Table of electron affinity, ionisation energy and minimum direct gap for 14 films that contain gallium. The calculations were done in VASP 6.6.1 with LDA. Structures come from an earlier relaxation with PBE.

```
crystal            crystal structure                   film  electron affinity (eV)  ionisation energy (eV)  minimum direct gap (eV)
AlGaO3(0001)                     R-3                  8.9 Å                   3.526                    6.95                    3.421
ScGaO3(001)                     C2/m                 11.7 Å                   4.583                    6.95                    2.364
AgGaS2(110)                        –  8 Å, S at the surface                   4.661                    6.19                    1.601
GaAlN2(11-20)                   P3m1                  9.5 Å                   3.947                    6.12                    2.173
LiGaSe2(11-20)                   R3m                  6.1 Å                   4.724                    6.03                    1.312
GaN(110)                 zinc blende                  4.8 Å                   4.758                    5.87                    1.628
GaAlAs2(11-20)                   R3m                  4.1 Å                   3.974                    5.64                    1.764
GaInN2(010)                   Pmc2_1                  5.9 Å                   4.669                    5.51                    0.919
AlGaSbAs(11-20)                 P3m1                  8.5 Å                   4.234                    5.28                    1.046
AlGaAsN(11-20)                  P3m1                  7.2 Å                   4.820                    5.24                    0.432
Ga2AsN(11-20)                    R3m                  7.3 Å                   4.716                    5.16                    0.547
GaAs(110)                zinc blende                 22.4 Å                   4.670                    5.08                    0.410
GaIn2SbAs2(11-20)               P3m1                  8.8 Å                   4.308                    5.00                    0.691
GaSb(110)                zinc blende                 11.0 Å                   4.373                    4.71                    0.532
```

Ionisation energy and minimum direct gap tend to go up together here: where the ionisation energy is higher, the minimum direct gap is mostly larger as well. Compare AlGaAsN(11-20) with GaIn2SbAs2(11-20): ionisation energy is 5.24 eV and 5.00 eV, minimum direct gap is 0.432 eV and 0.691 eV. So AlGaAsN(11-20) has the higher ionisation energy but the smaller minimum direct gap.